The table lists the change in volume per atom, distance to the site's neighbours and density of states near the Fermi level of 9 chlorine-doped crystals that contain selenium, calculated with rev-vdW-DF2 in VASP 6.6.1.

| crystal | crystal structure | defect | change in volume (%) | mean distance to neighbours (Å) | DOS within 0.4 eV of the Fermi level (states/eV per atom) |
|---|---|---|---|---|---|
| NbWSe4 | P-6m2 | Cl-doped, cell of 24 atoms | -2.086 | 2.4983 | 0.424 |
| ReW2MoSe8 | Pmm2 | Cl-doped, cell of 24 atoms | -1.274 | 2.5008 | 0.369 |
| TaWSe4 | P-3m1 | Cl-doped, cell of 36 atoms | -0.510 | 2.5341 | 0.351 |
| Nb2WMoSe8 | Pmm2 | Cl-doped, cell of 24 atoms | -0.478 | 2.5663 | 0.341 |
| TaMoSe2S2 | P-6m2 | Cl-doped, cell of 24 atoms | 0.425 | 2.5754 | 0.343 |
| MoTeSe | Pm | Cl-doped, cell of 24 atoms | 0.526 | 2.6302 | 0.345 |
| Hf4TeSe7 | P3m1 | Cl-doped, cell of 36 atoms | -0.544 | 2.7042 | 0.256 |
| Hf2TaSe6 | P-3m1 | Cl-doped, cell of 36 atoms | 0.806 | 2.7671 | 0.269 |
| TaSnSe2S2 | Pm | Cl-doped, cell of 24 atoms | -0.020 | 2.7802 | 0.306 |

The density of states near the Fermi level was highest for Cl-doped NbWSe4, with 0.424 states/eV per atom, and lowest for Cl-doped Hf4TeSe7, with 0.256 states/eV per atom. Crystals with a larger distance to the site's neighbours mostly had a lower density of states near the Fermi level. Against this, Cl-doped MoTeSe had a larger distance to the site's neighbours than Cl-doped Nb2WMoSe8 (2.6302 Å and 2.5663 Å), while its density of states near the Fermi level was higher (0.345 states/eV per atom and 0.341 states/eV per atom).